Calculated values of formation energy and mean nearest-neighbour distance: crystals of four elements

Listed here are 15 crystals of four elements together with their formation energy and mean nearest-neighbour distance, as calculated in VASP 6.6.1 at the PBEsol level.

\begin{tabular}{lrr}
\hline
crystal & formation energy (eV/atom) & mean nearest-neighbour distance (Å) \\
\hline
SrMgAgN (F-43m) & 0.286 & 2.89 \\
In8Cu2AgAu (P422) & -0.069 & 2.82 \\
Li2PbSbP (P4mm) & -0.140 & 2.66 \\
Al3Ga3As4N2 (P3m1) & -0.266 & 2.19 \\
BaIn2SiGe (I4mm) & -0.283 & 2.87 \\
Re3WTe4S4 (R3m) & -0.451 & 2.49 \\
YInPt2Bi (P4/nmm) & -0.514 & 2.76 \\
TiTa8AlC6 (P-6m2) & -0.590 & 2.27 \\
Sc4GaIn2N7 (I4mm) & -1.128 & 2.18 \\
Zr2Hf3C4N (Cm) & -1.224 & 2.29 \\
Sc4AlGaN6 (P4/nmm) & -1.571 & 2.12 \\
Zn2AlIn3O8 (R-3m) & -1.834 & 2.01 \\
Ca2RuSnO6 (I4/m) & -2.050 & 2.07 \\
K2WSnO6 (Fm-3m) & -2.057 & 2.12 \\
Mg4ZnCdO6 (Cm) & -2.223 & 1.98 \\
\hline
\end{tabular}

Where the formation energy is higher, the mean nearest-neighbour distance is usually larger too, although the relation is not strict. The tendency does not hold for Al3Ga3As4N2 and YInPt2Bi. Although Al3Ga3As4N2 has a higher formation energy (-0.266 eV/atom, against -0.514 eV/atom for YInPt2Bi), its mean nearest-neighbour distance of 2.19 Å is smaller than the 2.76 Å of YInPt2Bi.

The 4 crystals that contain oxygen have a mean formation energy of -2.041 eV/atom. For the remainder the mean is -0.541 eV/atom. In terms of formation energy, SrMgAgN comes top with 0.286 eV/atom and Mg4ZnCdO6 bottom with -2.223 eV/atom.